The following table gives surface energy, mean nearest-neighbour distance and work function for each of 6 films that contain silicon, as calculated at the rev-vdW-DF2 level in CP2K 2026.2.

| crystal | crystal structure | film | surface energy (J/m²) | mean nearest-neighbour distance (Å) | work function (eV) |
|---|---|---|---|---|---|
| WSiGe(110) | I4mm | 4.6 Å | 2.06 | 2.526 | 4.8 |
| PtIrSi2(100) | Pmn2_1 | 5.3 Å | 2.19 | 2.376 | 5.1 |
| Pt2Si(101) | I4/mmm | 6.6 Å | 1.60 | 2.418 | 5.3 |
| Pt2SiGe(010) | Pmc2_1 | 12.0 Å | 1.89 | 2.423 | 4.9 |
| PdPtSi2(100) | Pmn2_1 | 8.8 Å | 1.70 | 2.405 | 5.0 |
| WSi2(001) | I4/mmm | 3.9 Å | 2.57 | 2.550 | 4.7 |

There is a general tendency for the mean nearest-neighbour distance to be smaller in crystals whose work function is larger. An exception is found in Pt2Si(101) and PtIrSi2(100). The work function is 5.3 eV for Pt2Si(101) and 5.1 eV for PtIrSi2(100), so Pt2Si(101) has the larger work function, while its mean nearest-neighbour distance, 2.418 Å, is larger than that of PtIrSi2(100), 2.376 Å. Among these crystals, Pt2Si(101) has the largest work function (5.3 eV), while WSi2(001) has the smallest (4.7 eV).